The table below covers 6 sheets that contain selenium. Its columns give the electron affinity, minimum direct gap, effective electron mass and effective hole mass. None of these values was measured. They come from rev-vdW-DF2 calculations in VASP 6.6.1.

```
crystal            form  electron affinity (eV)  minimum direct gap (eV)  electron mass (mₑ)  hole mass (mₑ)
SnSe2          4 layers                    5.57                    0.784                0.32            1.19
HfSeS          3 layers                    5.43                    0.601                0.33            0.19
HfSe2          4 layers                    5.26                    1.363                0.34            0.18
Hf3Se5S    single layer                    5.17                    1.486                0.34            0.19
AgBiP2Se6      2 layers                    4.40                    1.332                0.19            1.18
AlSe           3 layers                    3.78                    2.301                0.39            1.07
```

The minimum direct gap spans a range from 0.601 eV for HfSeS to 2.301 eV for AlSe. The electron affinity and the minimum direct gap mostly move in opposite directions here. Where the electron affinity is larger, the minimum direct gap is usually smaller. Compare SnSe2 with HfSeS. The electron affinity is 5.57 eV for SnSe2 and 5.43 eV for HfSeS. By the tendency, you would expect the opposite of what we find: the minimum direct gap of SnSe2 is larger, 0.784 eV against 0.601 eV.